**Table of mean nearest-neighbour distances: crystals of space group I-4m2**

Below are 17 crystals of space group I-4m2. Their mean nearest-neighbour distances come from PET-OMAD-S calculations run in UPET 0.3.1. Mean atomic masses are given for comparison. They follow from the formula and are not an output of the calculations.

| crystal | mean nearest-neighbour distance (Å) | mean atomic mass (u) |
|---|---|---|
| GeBi2Te2Se2 | 2.91 | 129.1 |
| In5BiSb4 | 2.83 | 127.0 |
| Hg2PbSeS2 | 2.62 | 125.2 |
| Cd3Hg2Se5 | 2.64 | 113.3 |
| PtSi | 2.47 | 111.6 |
| AlGa2In2Sb5 | 2.69 | 100.5 |
| TiTa2NbGe4 | 2.58 | 99.1 |
| AlIn2Sb2N | 2.44 | 85.7 |
| Cd4HgS5 | 2.53 | 81.1 |
| Mg4CdSe5 | 2.58 | 60.4 |
| Ga5SbP4 | 2.39 | 59.4 |
| TiSnS4 | 2.42 | 49.1 |
| Sc2SeS2 | 2.50 | 46.6 |
| Si12Sn3C | 2.27 | 44.1 |
| YV2BiO8 | 1.81 | 44.0 |
| Al2SbP2N | 2.20 | 41.9 |
| Al2Ga3N5 | 1.92 | 33.3 |

The mean nearest-neighbour distance ranges from 1.81 Å for YV2BiO8 up to 2.91 Å for GeBi2Te2Se2. On the whole, the mean nearest-neighbour distance rises with the mean atomic mass: where the mean atomic mass is higher, the mean nearest-neighbour distance tends to be larger too. This does not hold for PtSi against Mg4CdSe5. With 111.6 u its mean atomic mass is higher than the 60.4 u of Mg4CdSe5, but its mean nearest-neighbour distance is smaller: 2.47 Å compared with 2.58 Å. The tendency also breaks for Hg2PbSeS2 and AlGa2In2Sb5. The mean atomic mass is higher for Hg2PbSeS2 (125.2 u) than for AlGa2In2Sb5 (100.5 u), yet the mean nearest-neighbour distance is smaller for Hg2PbSeS2 (2.62 Å) than for AlGa2In2Sb5 (2.69 Å). The mean atomic mass is almost equal for Si12Sn3C (44.1 u) and YV2BiO8 (44.0 u), but the mean nearest-neighbour distance is 2.27 Å for the first and 1.81 Å for the second.